### Calculated band gap and elastic constant C44 of crystals that contain aluminium

For 8 crystals that contain aluminium, we calculated the band gap and elastic constant C44 with PBEsol, using the unnamed code, and the results are collected in the table below.

| crystal | structure | band gap (eV) | C44 (GPa) |
|---|---|---|---|
| TaAlO4 | I4_1/amd | 3.82 | 88.86 |
| Al4InN5 | R-3m | 2.87 | 157.23 |
| AlGa3InN5 | R3m | 0.77 | 73.82 |
| AlGa4P5 | R3m | 1.44 | 45.47 |
| Al4Ni3Ag | P4/mmm | 0.00 | 104.94 |
| AlIn4As5 | R3m | 0.00 | 24.86 |
| TiAlAg2 | P4mm | 0.00 | 70.27 |
| VAlC2 | R-3m | 0.00 | 130.81 |

No clear connection between the band gap and the elastic constant C44 emerges from these values.